## Maximum atomic spin moment and surface energy across films with (110) faces

The table below lists 11 films with (110) faces with their maximum atomic spin moment and surface energy, all of them calculated with PBEsol in GPAW 26.7.0.

```json
[
  {"crystal": "Mn2CoNi(110)", "crystal structure": "P4/mmm", "film": "4.0 Å", "max. spin moment of an atom (μB)": 3.19, "surface energy (J/m²)": 2.43},
  {"crystal": "Fe2NiPt(110)", "crystal structure": "Pmmm", "film": "6.3 Å", "max. spin moment of an atom (μB)": 2.82, "surface energy (J/m²)": 2.22},
  {"crystal": "Fe3Pd(110)", "crystal structure": "Fm-3m", "film": "6.2 Å", "max. spin moment of an atom (μB)": 2.92, "surface energy (J/m²)": 2.19},
  {"crystal": "FeNi2Pt(110)", "crystal structure": "Imma", "film": "4.2 Å", "max. spin moment of an atom (μB)": 2.94, "surface energy (J/m²)": 2.08},
  {"crystal": "TiCo(110)", "crystal structure": "CsCl type", "film": "16.6 Å", "max. spin moment of an atom (μB)": 0.74, "surface energy (J/m²)": 1.97},
  {"crystal": "CoNiCu2(110)", "crystal structure": "Pmmm", "film": "6.1 Å", "max. spin moment of an atom (μB)": 1.72, "surface energy (J/m²)": 1.92},
  {"crystal": "CoNiPd2(110)", "crystal structure": "Pmmm", "film": "4.3 Å", "max. spin moment of an atom (μB)": 2.01, "surface energy (J/m²)": 1.88},
  {"crystal": "MnCo2Sb(110)", "crystal structure": "Heusler", "film": "8.4 Å", "max. spin moment of an atom (μB)": 3.50, "surface energy (J/m²)": 1.56},
  {"crystal": "MnAlCdCu(110)", "crystal structure": "P4mm", "film": "4.0 Å", "max. spin moment of an atom (μB)": 3.20, "surface energy (J/m²)": 1.47},
  {"crystal": "TiAu2(110)", "crystal structure": "I4/mmm", "film": "9.7 Å", "max. spin moment of an atom (μB)": 0.00, "surface energy (J/m²)": 1.39},
  {"crystal": "MnAlAu2(110)", "crystal structure": "Heusler", "film": "8.9 Å", "max. spin moment of an atom (μB)": 3.88, "surface energy (J/m²)": 1.22}
]
```

If you run down the column, Mn2CoNi(110) has the highest surface energy at 2.43 J/m², and MnAlAu2(110) has the lowest at 1.22 J/m². Sorting by maximum atomic spin moment leaves the surface energies scattered, so for this set there is no clear link between them. If you split the table, the 5 crystals that contain nickel come to a mean surface energy of 2.11 J/m², and the rest to 1.63 J/m².